The table below lists the volume per atom, band gap and density of 6 crystals that contain scandium, which I calculated with r2SCAN in the unnamed plane-wave code. The mean atomic mass column comes straight from the formula, not from the calculations.

| crystal | volume per atom (Å³) | band gap (eV) | mean atomic mass (u) | density (g/cm³) |
|---|---|---|---|---|
| ScAlO3 (P6_3/mmc) | 10.35 | 4.576 | 23.99 | 3.9 |
| Y3ScO (Pm-3m) | 23.18 | 0.000 | 65.53 | 4.7 |
| Sc3Ga4InO12 (C2/m) | 11.12 | 3.272 | 36.03 | 5.4 |
| ScNiSb (half-Heusler) | 18.71 | 0.357 | 75.14 | 6.7 |
| Sc3Ta2N3O4 (I-4m2) | 12.35 | 0.000 | 50.23 | 6.8 |
| Sc3HfCu8 (R3m) | 14.72 | 0.000 | 68.48 | 7.7 |

I get the largest volume per atom for Y3ScO, at 23.18 Å³, and the smallest volume per atom for ScAlO3, at 10.35 Å³. On the whole, the mean atomic mass is higher where the volume per atom is larger. Y3ScO and ScNiSb go against this. Y3ScO has the larger volume per atom of the two, 23.18 Å³ compared with 18.71 Å³, but its mean atomic mass, 65.53 u, is lower than the 75.14 u of ScNiSb.